# Crystals of space group Fm-3c: net spin moment per atom, lattice parameter a and formation energy

The table lists the net spin moment per atom, lattice parameter a and formation energy of 10 crystals of space group Fm-3c, calculated with PBE+U in VASP 6.6.1.

| crystal | net moment per atom (μB) | a (Å) | formation energy (eV/atom) |
|---|---|---|---|
| EuCu12Pt | 0.00 | 11.77 | -0.08 |
| GdCoPd12 | 0.17 | 12.41 | -0.11 |
| EuZnCu12 | 0.51 | 11.71 | -0.05 |
| GdZn12Be | 0.51 | 12.00 | -0.15 |
| GdAg12Rh | 0.53 | 13.01 | 0.04 |
| EuZn12Co | 0.53 | 12.19 | -0.16 |
| Li12EuZn | 0.53 | 13.50 | -0.01 |
| GdNiAg12 | 0.55 | 12.94 | 0.04 |
| GdCo12Cu | 0.81 | 11.20 | -0.01 |
| EuFe12Co | 1.74 | 11.54 | 0.10 |

The formation energy ranges from -0.16 eV/atom for EuZn12Co to 0.10 eV/atom for EuFe12Co. A larger net spin moment per atom tends to accompany a higher formation energy, though not in every case. EuZn12Co departs from this tendency: its net spin moment per atom is larger than that of EuCu12Pt (0.53 μB against 0.00 μB), yet its formation energy is lower (-0.16 eV/atom against -0.08 eV/atom). Averaged over the 4 crystals that contain zinc, the formation energy is -0.09 eV/atom. Over the other crystals it is 0.00 eV/atom.